Densities of states near the Fermi level for a set of crystals that contain bismuth

For 8 crystals that contain bismuth I calculated the densities of states near the Fermi level with LDA, running the calculations in GPAW with local orbitals. The table lists the results. All structures come from an earlier relaxation with PBE+D3(BJ), and I used them as they were. The column with the mean atomic mass comes from the formulas, not from the calculations.

```
crystal     structure  DOS within 0.2 eV of the Fermi level (states/eV per atom)  mean atomic mass (u)
TaBiSe2O2        P3m1                                                      0.752                 96.64
TaBiSe2S2          Cm                                                      0.266                102.00
AuBiS2           P3m1                                                      0.262                117.52
TaBiSe4            Cm                                                      0.348                117.64
TaBiTe2Se2       P3m1                                                      0.731                133.85
AuBiSe2          P3m1                                                      0.265                140.97
WBiBr           P-6m2                                                      0.845                157.57
AuBiTe2          P3m1                                                      0.300                165.29
```

The density of states near the Fermi level is highest for WBiBr, at 0.845 states/eV per atom, and lowest for AuBiS2, at 0.262 states/eV per atom. Knowing the density of states near the Fermi level of a crystal in this table tells little about its mean atomic mass. The 3 crystals that contain gold have a mean density of states near the Fermi level of 0.276 states/eV per atom, the others one of 0.588 states/eV per atom.